In a series of Quantum ESPRESSO 7.5 calculations with PBEsol, the density, mean nearest-neighbour distance and minimum direct gap were determined for 16 crystals that contain nitrogen, and the table summarizes the outcome.

```
crystal,density (g/cm³),mean nearest-neighbour distance (Å),minimum direct gap (eV)
Cd2Ge2N3Cl3 (R3),5.22,2.13,1.13
TaGaPb2N4 (P4mm),10.23,2.05,0.79
Ga2InBN4 (Pm),6.17,1.78,1.29
Al2GaInN4 (I-42m),5.18,1.94,1.86
AlGa2N3 (I-4m2),5.21,1.92,2.39
BN (zinc blende),3.51,1.56,8.86
Sc5InN6 (Cmmm),5.15,2.22,0.43
Y2ScInN4 (R-3m),6.26,2.34,1.44
Hf5GeN8 (Pm),8.42,2.00,1.34
Sc2BN3 (Immm),4.14,1.96,1.18
AlB3N4 (P-4m2),3.47,1.62,3.32
La4H3N3 (P2/m),5.93,2.44,1.16
Sc3Si6N11 (P4bm),3.36,1.78,2.54
AlB3P2N2 (R3m),3.12,1.79,0.95
V3Al3N8 (R3),3.61,1.78,0.35
AlBPN (R3m),3.00,1.77,1.56
```

At the upper end of the density values stands TaGaPb2N4 with 10.23 g/cm³, and at the lower end stands AlBPN with 3.00 g/cm³. A general tendency emerges from the data, in that a larger mean nearest-neighbour distance is usually found in crystals with a higher density.

An exception to the trend appears when Ga2InBN4 is compared with Sc5InN6. The density of Ga2InBN4, 6.17 g/cm³, is higher than that of Sc5InN6, 5.15 g/cm³, and still its mean nearest-neighbour distance is smaller, 1.78 Å against 2.22 Å. The 4 crystals that contain gallium have a mean density of 6.70 g/cm³, while the remaining crystals average 4.60 g/cm³.